Computed density, effective hole mass, band gap and formation energy for crystals that contain potassium

We calculated the density, effective hole mass, band gap and formation energy of 9 crystals that contain potassium with PBEsol, using VASP. The results are given in the table.

| crystal | structure | density (g/cm³) | hole mass (mₑ) | band gap (eV) | formation energy (eV/atom) |
|---|---|---|---|---|---|
| KCl | rock salt | 2.03 | 1.589 | 5.09 | -1.98 |
| KLuMgH6 | P3m1 | 4.53 | 0.345 | 1.30 | -0.25 |
| KAgH2O2 | Pma2 | 4.20 | 1.392 | 1.19 | -0.93 |
| KLiCu2Te2 | P-3m1 | 5.27 | 0.246 | 0.81 | -0.55 |
| KBeSb | P6_3/mmc | 3.47 | 0.277 | 0.72 | -0.22 |
| K3AuSi4 | Pmmn | 3.11 | 0.469 | 0.71 | -0.16 |
| KCuTe | P4/nmm | 4.85 | 0.315 | 0.71 | -0.50 |
| K5AuAsP | P6_3mc | 3.17 | 2.535 | 0.45 | -0.40 |
| K10Au2As3P | P3m1 | 3.26 | 2.465 | 0.41 | -0.41 |

The effective hole mass tends to fall as the density rises. An exception is KLuMgH6. Its density is higher than that of KBeSb (4.53 g/cm³ against 3.47 g/cm³), but its effective hole mass is larger: 0.345 mₑ against 0.277 mₑ. Averaged over the 3 crystals that contain gold, the effective hole mass is 1.823 mₑ. The other crystals average 0.694 mₑ. The density of K3AuSi4 (3.11 g/cm³) is close to that of K5AuAsP (3.17 g/cm³). The effective hole mass, however, is 0.469 mₑ for K3AuSi4 and 2.535 mₑ for K5AuAsP. Of all entries, K5AuAsP has the largest effective hole mass (2.535 mₑ). KLiCu2Te2 has the smallest (0.246 mₑ).